The table lists surface energy and maximum atomic spin moment for 15 films that contain cobalt. All values were calculated at the PBE level with GPAW.

| crystal | crystal structure | film | surface energy (J/m²) | max. spin moment of an atom (μB) |
|---|---|---|---|---|
| FeCo(110) | CsCl type | 10.1 Å | 2.8 | 2.81 |
| Ta2CoMo(110) | Heusler | 8.9 Å | 2.5 | 0.99 |
| FeCo3(110) | P4/mmm | 5.3 Å | 2.5 | 2.85 |
| VCoCu(100) | I4mm | 4.5 Å | 2.5 | 1.20 |
| Co2Ir(001) | C2/c | 10.4 Å | 2.2 | 1.79 |
| FeCo2Pt3(010) | C2/m | 7.6 Å | 2.1 | 3.10 |
| MnGaCo2(110) | Heusler | 6.1 Å | 2.1 | 3.18 |
| CoRh(10-10) | NiAs type | 4.6 Å | 1.9 | 1.95 |
| Co3NiCu2(100) | C2/m | 4.1 Å | 1.7 | 1.81 |
| HfCo(110) | CsCl type | 13.4 Å | 1.7 | 0.91 |
| CoPt(101) | P4/mmm | 6.5 Å | 1.7 | 2.02 |
| Co3Ag(100) | I4/mmm | 7.4 Å | 1.6 | 1.83 |
| Co2Cu(001) | P2/m | 18.5 Å | 1.6 | 1.77 |
| CoCuAg(010) | P2_1/m | 6.7 Å | 1.5 | 1.87 |
| CoCu2(110) | fluorite | 3.9 Å | 1.1 | 1.69 |

The table shows no clear link between maximum atomic spin moment and surface energy.